Crystals that contain magnesium: volume per atom and Poisson's ratio

For 6 crystals that contain magnesium, this entry gives volume per atom and Poisson's ratio as obtained from r2SCAN calculations in the unnamed code.

| crystal | structure | volume per atom (Å³) | Poisson's ratio |
|---|---|---|---|
| LaMg | CsCl type | 31.417 | 0.2516 |
| Li4MgHg3 | Im-3m | 17.873 | 0.2914 |
| Mg3HgO4 | P2/m | 10.774 | 0.3081 |
| MgAg2 | cubic Laves | 19.284 | 0.3478 |
| MgCdSe2 | P-4m2 | 27.524 | 0.3538 |
| Mg2Cd3Se5 | I-4m2 | 27.785 | 0.3561 |

No clear relation between Poisson's ratio and volume per atom appears in this table. In this set the Poisson's ratio is highest for Mg2Cd3Se5 (0.3561) and lowest for LaMg (0.2516).